## Calculated density and volume per atom, crystals of space group P-6m2

The following table holds density and volume per atom of 17 crystals of space group P-6m2, as computed with PBE in VASP 6.6.1. The column of mean atomic mass comes from the chemical formula alone.

| crystal | density (g/cm³) | mean atomic mass (u) | volume per atom (Å³) |
|---|---|---|---|
| Cd3I2 | 3.709 | 118.21 | 52.92 |
| Ga2SnSe | 6.061 | 84.28 | 23.09 |
| InSbO | 6.037 | 84.19 | 23.16 |
| ZrMoGe4 | 7.304 | 79.62 | 18.10 |
| ZnAg2S2 | 5.950 | 69.05 | 19.27 |
| MgSI | 3.721 | 61.09 | 27.26 |
| Nb3Si2O | 6.150 | 58.48 | 15.79 |
| Ti5MoSi | 5.214 | 51.91 | 16.53 |
| CsLi2 | 1.795 | 48.93 | 45.26 |
| AlGaN | 3.859 | 36.90 | 15.88 |
| Ca3ZrN3 | 2.665 | 36.21 | 22.56 |
| Al4Co | 2.949 | 33.37 | 18.79 |
| Sc2AlF3 | 3.223 | 28.98 | 14.93 |
| Mg2ZnO3 | 3.547 | 27.00 | 12.64 |
| AlSi2B | 2.894 | 23.49 | 13.48 |
| Al3H | 2.541 | 20.49 | 13.39 |
| LiH5 | 0.667 | 2.00 | 4.97 |

The density is highest for ZrMoGe4 (7.304 g/cm³) and lowest for LiH5 (0.667 g/cm³). The table shows the density mostly following the mean atomic mass: higher mean atomic mass, higher density. Not every pair follows the pattern. For Cd3I2 and Nb3Si2O, the mean atomic masses are 118.21 u and 58.48 u, so Cd3I2 has the higher mean atomic mass, yet the densities are 3.709 g/cm³ and 6.150 g/cm³, and the density of Cd3I2 is the lower one. Cd3I2 has heavier atoms than Nb3Si2O and still comes out less dense. Its atoms take up 52.92 Å³ each, against 15.79 Å³ in Nb3Si2O. Since density is mean atomic mass over volume per atom, the extra room decides the comparison.